**Elastic constant C11, volume per atom and Young's modulus for a set of crystals of three elements**

The table below lists the elastic constant C11, volume per atom and Young's modulus of 7 crystals of three elements, as calculated with PBEsol in GPAW.

\begin{tabular}{lrrr}
\hline
crystal & C11 (GPa) & volume per atom (Å³) & Young's modulus (GPa) \\
\hline
TiSiC2 (R3m) & 348.8 & 11.63 & 172.3 \\
Al2NiCu (P4/mmm) & 196.4 & 12.32 & 179.4 \\
YAlN2 (P3m1) & 201.4 & 14.02 & 116.6 \\
Y3PbC (Pm-3m) & 186.1 & 22.86 & 154.5 \\
Rb2WCl6 (Fm-3m) & 23.6 & 26.27 & 21.0 \\
Sr3BiP (Pm-3m) & 87.5 & 37.08 & 56.3 \\
Cs5Br4Cl (I4/m) & 27.2 & 45.49 & 15.3 \\
\hline
\end{tabular}

A general tendency may be observed here: the larger the volume per atom, the lower, as a rule, the Young's modulus. The tendency does not hold in every case. Compare Al2NiCu and TiSiC2: the former has the larger volume per atom (12.32 Å³ against 11.63 Å³), but its Young's modulus is higher (179.4 GPa against 172.3 GPa). The volume per atom is largest for Cs5Br4Cl, which reaches 45.49 Å³, and smallest for TiSiC2, which has 11.63 Å³.